For this report I calculated the density, formation energy, mean nearest-neighbour distance and density of states near the Fermi level of 11 crystals that contain cobalt, using r2SCAN+rVV10 in the unnamed plane-wave code, and the results are gathered in the table below.

```
crystal      structure  density (g/cm³)  formation energy (eV/atom)  mean nearest-neighbour distance (Å)  DOS within 0.2 eV of the Fermi level (states/eV per atom)
CoSn2           I4/mcm             9.22                      0.0497                                2.703                                                      0.437
ZrCoSi2Ge2          C2             6.42                     −0.0014                                2.571                                                      0.586
Co3PtSi4            R3             8.81                     −0.4229                                2.335                                                      0.410
CoNiSi4           R-3m             5.06                     −0.4435                                2.287                                                      0.165
Ta2Co4Si3Ge       Amm2             9.91                     −0.3319                                2.308                                                      0.436
Co3PdSi4            R3             7.26                     −0.4048                                2.325                                                      0.406
Al4CoIr2          R-3m             9.22                     −0.7582                                2.497                                                      0.512
Ta2Al3Co          R-3m             9.62                     −0.4118                                2.587                                                      0.740
Al2CoIr        Heusler            10.22                     −0.7863                                2.525                                                      0.402
Ti2CoNi2Si4       P3m1             5.19                     −0.6177                                2.347                                                      0.281
Co3NiSi4            R3             6.83                     −0.4994                                2.299                                                      0.374
```

On the whole, crystals with a higher density of states near the Fermi level also have a larger mean nearest-neighbour distance, although the pattern is not perfect. Ta2Co4Si3Ge goes against this. Its density of states near the Fermi level is higher than that of Al2CoIr (0.436 states/eV per atom against 0.402 states/eV per atom), yet its mean nearest-neighbour distance is smaller (2.308 Å against 2.525 Å). Going down the group in the series Co3NiSi4 2.299 Å, Co3PdSi4 2.325 Å, Co3PtSi4 2.335 Å, the mean nearest-neighbour distance goes up at every step. The mean nearest-neighbour distance is largest for CoSn2, at 2.703 Å, and smallest for CoNiSi4, at 2.287 Å.

The calculations say nothing about whether all these crystals can be made, and a number of them exist only on paper.